### How crystals that contain copper compare in elastic constant C33, bulk modulus and Poisson's ratio

For 14 crystals that contain copper, we calculated the elastic constant C33, bulk modulus and Poisson's ratio with PET-OMAD-S, using UPET, and gathered the results in the table.

| crystal | C33 (GPa) | bulk modulus (GPa) | Poisson's ratio |
|---|---|---|---|
| Al2CuRu3 (P-3m1) | 398.98 | 209.8 | 0.3136 |
| Nb2CuRu (P4/mmm) | 189.13 | 183.3 | 0.3880 |
| InCuO2 (R-3m) | 332.32 | 132.2 | 0.3851 |
| Al4CuIr (I422) | 200.82 | 125.1 | 0.4371 |
| Al6Cu3Ir (P3m1) | 266.93 | 116.7 | 0.2662 |
| Al4CuPt (R-3m) | 184.95 | 107.0 | 0.3207 |
| InCuAg2 (P3m1) | 152.31 | 99.4 | 0.3779 |
| SrCu2Si2 (I4/mmm) | 162.26 | 85.9 | 0.2192 |
| CuAu5Sn6 (R-3) | 153.87 | 84.5 | 0.3651 |
| Al4Cu (I4/mmm) | 120.98 | 83.7 | 0.3159 |
| ZnCuSe2 (R3m) | 100.83 | 68.6 | 0.3922 |
| KIn6Cu4 (P-6m2) | 82.48 | 55.5 | 0.3064 |
| GaCuTe2 (I-42d) | 71.26 | 53.2 | 0.3155 |
| CsCuICl (P4/mmm) | 88.11 | 16.8 | 0.3258 |

A higher bulk modulus mostly comes with a higher elastic constant C33. Nb2CuRu and Al6Cu3Ir go against this trend. Nb2CuRu has the higher bulk modulus (183.3 GPa against 116.7 GPa), yet its elastic constant C33 is lower, at 189.13 GPa against 266.93 GPa. No crystal in the table exceeds the bulk modulus of Al2CuRu3, at 209.8 GPa, and none falls below that of CsCuICl, at 16.8 GPa.